Below are elastic constant C11, transverse speed of sound and mean nearest-neighbour distance of 8 crystals of three elements. All values were calculated in SevenNet with SevenNet-l3i5.

```json
[
  {"crystal": "Sc2AlN3", "structure": "R3", "C11 (GPa)": 247.34, "transverse speed of sound (km/s)": 4.2, "mean nearest-neighbour distance (Å)": 1.986},
  {"crystal": "Ti2FeS4", "structure": "spinel", "C11 (GPa)": 115.27, "transverse speed of sound (km/s)": 2.0, "mean nearest-neighbour distance (Å)": 2.307},
  {"crystal": "TiTaRu2", "structure": "P4/mmm", "C11 (GPa)": 299.39, "transverse speed of sound (km/s)": 2.0, "mean nearest-neighbour distance (Å)": 2.698},
  {"crystal": "GaW4Se8", "structure": "F-43m", "C11 (GPa)": 117.36, "transverse speed of sound (km/s)": 1.9, "mean nearest-neighbour distance (Å)": 2.484},
  {"crystal": "Mg3SiO5", "structure": "P4/nmm", "C11 (GPa)": 244.98, "transverse speed of sound (km/s)": 4.8, "mean nearest-neighbour distance (Å)": 1.813},
  {"crystal": "Sc2InN3", "structure": "P-3m1", "C11 (GPa)": 336.11, "transverse speed of sound (km/s)": 4.2, "mean nearest-neighbour distance (Å)": 2.283},
  {"crystal": "Al2CoRu", "structure": "P4/mmm", "C11 (GPa)": 318.51, "transverse speed of sound (km/s)": 3.4, "mean nearest-neighbour distance (Å)": 2.532},
  {"crystal": "Cs2TaCl6", "structure": "Fm-3m", "C11 (GPa)": 11.73, "transverse speed of sound (km/s)": 0.9, "mean nearest-neighbour distance (Å)": 2.725}
]
```

On the whole, the mean nearest-neighbour distance is smaller where the transverse speed of sound is higher. The trend does not hold for TiTaRu2 and GaW4Se8. TiTaRu2 has the higher transverse speed of sound, 2.0 km/s against 1.9 km/s, but its mean nearest-neighbour distance is larger, 2.698 Å against 2.484 Å. The mean nearest-neighbour distance is largest for Cs2TaCl6 (2.725 Å) and smallest for Mg3SiO5 (1.813 Å).